### Calculated mean nearest-neighbour distances of crystals that contain gallium

The table lists the mean nearest-neighbour distances of 9 crystals that contain gallium, calculated with r2SCAN in the unnamed code. Only the mean atomic mass comes from the formula. It is not an outcome of the calculations.

```
crystal         structure  mean atomic mass (u)  mean nearest-neighbour distance (Å)
LaGa                 Cmcm                   104                               2.9304
GaIn4As5               Cm                    90                               2.5698
Al2Ga2GeSb2Te          C2                    80                               2.5370
Ga4Bi2AsP              Cm                   100                               2.4867
MgGaInS4              R3m                    48                               2.4369
Lu3ScAl2Ga2O12         R3                    48                               1.9562
Ga3AlN4               R3m                    37                               1.9230
GaBiO3               Pcca                    65                               1.9171
Ga2O3              Pna2_1                    37                               1.8715
```

The mean nearest-neighbour distance ranges from 1.8715 Å for Ga2O3 to 2.9304 Å for LaGa. A larger mean nearest-neighbour distance is, for the most part, accompanied by a higher mean atomic mass. MgGaInS4 and GaBiO3 depart from this pattern. The mean nearest-neighbour distance is larger for MgGaInS4 (2.4369 Å) than for GaBiO3 (1.9171 Å), yet the mean atomic mass of MgGaInS4, at 48 u, is lower than the 65 u found for GaBiO3. Ga3AlN4 and GaBiO3 have nearly the same mean nearest-neighbour distance, 1.9230 Å and 1.9171 Å, but clearly different mean atomic mass: 37 u against 65 u.